Here we collect 6 point defects in crystals that contain silicon. For each one the table gives the change in volume per atom, distance to the site's neighbours and density of states near the Fermi level, calculated with revPBE using SIESTA.

| crystal | crystal structure | defect | change in volume (%) | mean distance to neighbours (Å) | DOS within 0.4 eV of the Fermi level (states/eV per atom) |
|---|---|---|---|---|---|
| Ca3LaSi8 | P-4m2 | 6.25% Al | 0.185 | 2.45 | 0.31 |
| CoNiSi4 | R-3m | Pt-doped, cell of 24 atoms | 3.665 | 2.48 | 0.23 |
| Co2NiRuSi8 | P4/mmm | Ga-doped, cell of 24 atoms | 4.240 | 2.57 | 0.29 |
| Cr3Si | Pm-3n | 25% Ga | 1.506 | 2.58 | 0.72 |
| Si5Sn3 | R3m | 16.7% Sb, +1.6% biaxial strain in the (0001) plane | 1.479 | 2.79 | 0.22 |
| BaIn4Si3 | P4/mmm | 8.33% Ge | 0.621 | 3.02 | 0.48 |

Knowing the distance to the site's neighbours of one of these crystals tells you little about its density of states near the Fermi level. Compare Ga-doped Co2NiRuSi8 and Cr3Si with 25% Ga. Their distance to the site's neighbours is close (2.57 Å versus 2.58 Å), while their density of states near the Fermi level is not (0.29 states/eV per atom versus 0.72 states/eV per atom).